Here are the elastic constant C11, minimum optical phonon frequency and elastic constant C13 I calculated for 8 crystals of space group R3m, using PET-OMAD-S as implemented in UPET. The column with the mean atomic mass needs no calculation, as it is fixed by the formula.

```
crystal     C11 (GPa)  mean atomic mass (u)  min. optical phonon at Γ (cm⁻¹)  C13 (GPa)
Hg5Te3Se2       64.23                154.37                            13.94      30.46
AgSbTeSe        95.23                109.05                            75.12      50.75
AlTlAsP        106.86                 84.31                            45.94      33.02
GeSn4C5        131.95                 60.75                            15.89      25.71
MgZnO2         207.32                 30.42                           115.10      82.68
Zr2Nb2MoN5     374.73                 53.42                            84.08     281.25
Ti2TaNbN4      458.94                 53.20                           109.83     228.76
TaVMo2C4       509.63                 58.98                            98.98     227.90
```

The minimum optical phonon frequency ranges from 13.94 cm⁻¹ for Hg5Te3Se2 up to 115.10 cm⁻¹ for MgZnO2. The minimum optical phonon frequency tends to move opposite to the mean atomic mass, in the sense that crystals whose mean atomic mass is higher mostly have a lower minimum optical phonon frequency. An example that does not follow the pattern is AgSbTeSe, whose mean atomic mass of 109.05 u exceeds the 60.75 u of GeSn4C5, while the minimum optical phonon frequency of AgSbTeSe (75.12 cm⁻¹) is higher than that of GeSn4C5 (15.89 cm⁻¹).